**Calculated maximum gap near the Fermi level, change in volume per atom and distance to the site's neighbours of point defects in crystals that contain germanium**

This table covers 8 point defects in crystals that contain germanium. Its columns give the maximum gap near the Fermi level, change in volume per atom and distance to the site's neighbours, computed with PBEsol using CP2K.

```
crystal,crystal structure,defect,max. gap near the Fermi level (eV),change in volume (%),mean distance to neighbours (Å)
Ca2Ge,Pnma,12.5% As,0.28,-0.53,3.2357
Si5Ge,Imm2,4% As,0.52,0.12,2.4443
SiGe,zinc blende,6.25% Ga,0.39,0.35,2.4395
SiGe3O8,P2/m,6.25% Cl,1.09,10.61,2.3569
CsGeI3,R3m,16.7% S,0.59,-10.03,2.3565
GeSnO4,Cmmm,12.5% Ta,0.47,2.24,1.9866
Ge3N4,P6_3/m,12.5% O,0.89,4.23,1.9610
BaGeB2O6,R-3,25% Al,2.93,4.23,1.7831
```

In the table, Ca2Ge with 12.5% As has the largest distance to the site's neighbours. That value is 3.2357 Å. At the other end sits BaGeB2O6 with 25% Al, with 1.7831 Å. Put the distance to the site's neighbours next to the maximum gap near the Fermi level. Where the distance to the site's neighbours is larger, the maximum gap near the Fermi level is mostly smaller.

Compare SiGe3O8 with 6.25% Cl with GeSnO4 with 12.5% Ta. The distance to the site's neighbours is 2.3569 Å for SiGe3O8 with 6.25% Cl and 1.9866 Å for GeSnO4 with 12.5% Ta. The maximum gap near the Fermi level is 1.09 eV for SiGe3O8 with 6.25% Cl and 0.47 eV for GeSnO4 with 12.5% Ta. So here the trend breaks, since the maximum gap near the Fermi level of SiGe3O8 with 6.25% Cl is larger. Look at the 3 crystals that contain oxygen. On average their distance to the site's neighbours is 2.0422 Å. For the rest it is 2.4874 Å.